**Crystals that contain antimony and their calculated volume per atom and band gap**

This table contains the volume per atom and band gap of 9 crystals that contain antimony. All values were obtained from calculations with PBEsol in ABINIT.

| crystal | structure | volume per atom (Å³) | band gap (eV) |
|---|---|---|---|
| Al2Ga2SbAs3 | P3m1 | 24.238 | 0.00 |
| Ga4Sb3N | P-43m | 23.286 | 0.00 |
| Ga6SbAs4P | P3m1 | 23.183 | 0.00 |
| TiSb | rock salt | 21.089 | 0.00 |
| AlGa2Sb3 | P3m1 | 28.763 | 0.23 |
| Ga4SbP3 | P-43m | 22.076 | 0.35 |
| B3Sb2P | P3m1 | 15.695 | 0.40 |
| AlB2Sb2As | P3m1 | 19.579 | 0.55 |
| AlSbO4 | P3_221 | 15.424 | 2.74 |

A tendency can be observed for the volume per atom to be smaller in crystals whose band gap is larger, though not without exceptions. Compared with Ga6SbAs4P, AlGa2Sb3 has the larger band gap (0.23 eV against 0.00 eV) and nevertheless the larger volume per atom (28.763 Å³ against 23.183 Å³), contrary to the tendency.